The table lists the distance to the site's neighbours and change in volume per atom of 10 point defects in crystals that contain aluminium, calculated with PET-OMAD-S in UPET.

| crystal | crystal structure | defect | mean distance to neighbours (Å) | change in volume (%) |
|---|---|---|---|---|
| LiAlGe | half-Heusler | As-doped, cell of 48 atoms | 2.62 | −0.1 |
| Ti3AlC | Pm-3m | Ga-doped, cell of 40 atoms | 2.92 | −0.2 |
| Al7GaP8 | Pm | S-doped, cell of 32 atoms | 2.43 | −0.3 |
| Al2Ga2Se3S3 | P1 | 16.7% Cl | 2.68 | 3.0 |
| AlInAg2Se4 | I-4 | Ga-doped, cell of 32 atoms | 2.43 | 0.1 |
| AlGa2Sb2As | P3m1 | Te-doped, cell of 24 atoms | 2.72 | 0.3 |
| AlInSbP | R3m | 25% S | 2.62 | 0.9 |
| Al4InSbAs4 | Imm2 | Ga-doped, cell of 30 atoms | 2.55 | −0.1 |
| Al3Pd2 | P-3m1 | Ga-doped, cell of 30 atoms | 2.57 | 0.1 |
| TiNb3Al2C2 | P3m1 | P-doped, cell of 32 atoms | 2.31 | 2.8 |

Sorting by distance to the site's neighbours does not bring the change in volume per atom into any clear order. Values of change in volume per atom range from −0.3 % for S-doped Al7GaP8 to 3.0 % for Al2Ga2Se3S3 with 16.7% Cl.